Below you'll find the band gaps of 13 crystals that contain molybdenum. Everything was calculated in VASP at the SCAN level. The atomic positions and cells were relaxed with rev-vdW-DF2 first. The mean atomic mass follows directly from the chemical formula, so no calculation was needed for it.

| crystal | band gap (eV) | mean atomic mass (u) |
|---|---|---|
| HfMoTe2S2 (P3m1) | 0.00 | 99.0 |
| MoO3 (Cmcm) | 0.31 | 36.0 |
| TaMoSe2S2 (P-6m2) | 0.00 | 83.2 |
| TiReMo2S8 (P-6m2) | 0.00 | 56.9 |
| NbMoSnSe6 (P3m1) | 0.00 | 86.8 |
| MoSe2 (R3m) | 0.98 | 84.6 |
| WMoTeSe3 (P3m1) | 0.79 | 107.4 |
| Mo3Se2S4 (P3m1) | 0.00 | 63.8 |
| MoTe2 (P6_3/mmc) | 0.83 | 117.0 |
| WMoTe4 (C2/m) | 0.85 | 131.7 |
| Mo4Te7Se (Pm) | 0.81 | 113.0 |
| WMoO6 (Pm) | 1.65 | 47.0 |
| TiMo3Te5Se3 (P3m1) | 0.00 | 100.9 |

There's no obvious trend connecting mean atomic mass with band gap in these data. TaMoSe2S2 and MoSe2 have nearly the same mean atomic mass, 83.2 u and 84.6 u, but their band gap differs clearly: 0.00 eV against 0.98 eV. Keep in mind that some of these crystals exist only on paper, and calculations of this kind can't say whether every one of them can be made.